Calculated band gaps for crystals that contain oxygen

VASP 6.6.1 calculations at the r2SCAN level provide the band gaps listed here for 12 crystals that contain oxygen. PBEsol was used beforehand to relax the crystal structures. The column for mean atomic mass is derived from the formula alone.

| crystal | structure | band gap (eV) | mean atomic mass (u) |
|---|---|---|---|
| SiO2 | P3_221 | 6.5 | 20.03 |
| LuOF | R-3m | 4.2 | 69.99 |
| LaTaSiGeO8 | I-4m2 | 3.5 | 45.71 |
| LiInW2O8 | C2/c | 3.4 | 51.45 |
| Sr2ZrPbO6 | Fm-3m | 3.2 | 56.97 |
| LaYAg2W4O16 | C2 | 3.2 | 59.79 |
| AlGa2InO6 | P-3m1 | 2.8 | 37.72 |
| Li2MnO3 | C2/m | 1.0 | 19.47 |
| Zn3CuSbO6 | R-3c | 0.0 | 43.40 |
| Ba2SnPbO6 | P4/mmm | 0.0 | 69.66 |
| RuWO5 | Amm2 | 0.0 | 52.13 |
| LiGa2AgO4 | P3m1 | 0.0 | 39.78 |

There is no clear link between band gap and mean atomic mass among these crystals.